For 15 crystals of space group Cm that contain phosphorus, the formation energy, mean nearest-neighbour distance and density were calculated with PET-OMAD-S, using UPET, and the results are collected in the following table. Of the quantities listed, only the mean atomic mass is obtained from the formula rather than from the calculations.

```
crystal      formation energy (eV/atom)  mean nearest-neighbour distance (Å)  mean atomic mass (u)  density (g/cm³)
Al8AsP7                         −0.2797                               2.3201                  31.7            2.472
Al5InP6                         −0.4967                               2.3764                  36.3            2.841
Al7InAs3P5                      −0.4678                               2.3924                  42.7            3.237
Al4As3P                         −0.4628                               2.4144                  45.5            3.393
Al6As5P                         −0.4520                               2.4211                  47.3            3.497
Al2InAsP2                       −0.4088                               2.4061                  50.9            3.718
InB3P2N2                        −0.0899                               1.6847                  29.7            3.843
AlGaPN                          −0.5577                               2.0532                  35.4            3.933
Al2Ga3As2P3                     −0.4138                               2.3765                  50.6            3.961
Al2InSbP2                       −0.2983                               2.4393                  58.7            3.976
CdGeP2                           0.0407                               2.3587                  61.7            4.510
Al2InBiP2                       −0.2102                               2.4517                  73.3            4.829
In3Sb3As2P4                      0.1258                               2.5894                  82.0            5.039
Ga2In4As3P3                     −0.2302                               2.4865                  76.4            5.086
Ga5In2Sb5P2                     −0.1278                               2.5342                  89.2            5.429
```

The highest density is found for Ga5In2Sb5P2 and the lowest for Al8AsP7. As the density increases, the mean atomic mass mostly increases too.

Compare InB3P2N2 with Al7InAs3P5. The density is higher for InB3P2N2 (3.843 g/cm³, against 3.237 g/cm³), while the mean atomic mass of InB3P2N2 is lower (29.7 u, against 42.7 u). Al7InAs3P5 has heavier atoms than InB3P2N2, yet it is less dense. The reason is that each atom occupies more volume, at 21.91 Å³ against 12.81 Å³. Likewise, AlGaPN has a higher density than Al4As3P, 3.933 g/cm³ as opposed to 3.393 g/cm³, but its mean atomic mass of 35.4 u is lower than that of Al4As3P, which is 45.5 u. That Al4As3P is less dense than AlGaPN, even with heavier atoms, follows from the greater room its atoms take up: the volume per atom is 22.24 Å³ for Al4As3P and 14.96 Å³ for AlGaPN. Averaged over the 10 crystals that contain aluminium, the density is 3.586 g/cm³. For the remaining crystals the mean is 4.781 g/cm³.

Some of these crystals exist only on paper, and calculations of this kind do not show whether all of them can be made.